## Crystals of space group R-3c and their formation energy and band gap

In this section I turn to 14 crystals of space group R-3c. Their formation energy and band gap, as listed below, come from calculations with PBEsol that I carried out in GPAW 26.7.0.

| crystal | formation energy (eV/atom) | band gap (eV) |
|---|---|---|
| Sc2O3 | −3.6087 | 4.2 |
| LuBO3 | −3.1087 | 5.0 |
| Ca4ZrO6 | −3.0707 | 3.5 |
| Sr4ZrO6 | −3.0056 | 3.6 |
| V2O3 | −2.3197 | 0.0 |
| AlInO3 | −2.2724 | 2.1 |
| LuBS3 | −1.1533 | 2.1 |
| Sr3As2 | −1.0694 | 0.8 |
| AgSbO3 | −0.9520 | 0.0 |
| TlPbBr3 | −0.9424 | 2.2 |
| LuBSe3 | −0.8038 | 1.5 |
| AlGaSe3 | −0.5176 | 0.0 |
| Pd2RuBi3 | −0.1043 | 0.0 |
| NaSe3N | 0.2179 | 0.0 |

The formation energy ranges from −3.6087 eV/atom for Sc2O3 to 0.2179 eV/atom for NaSe3N. I find that band gap and formation energy tend to move in opposite directions: where the band gap is larger, the formation energy is usually lower.

A counterexample: TlPbBr3 (band gap 2.2 eV, formation energy −0.9424 eV/atom) and V2O3 (band gap 0.0 eV, formation energy −2.3197 eV/atom). The band gap of TlPbBr3 is larger, yet its formation energy is higher. The 7 crystals that contain oxygen have a mean formation energy of −2.6197 eV/atom, the others one of −0.6247 eV/atom.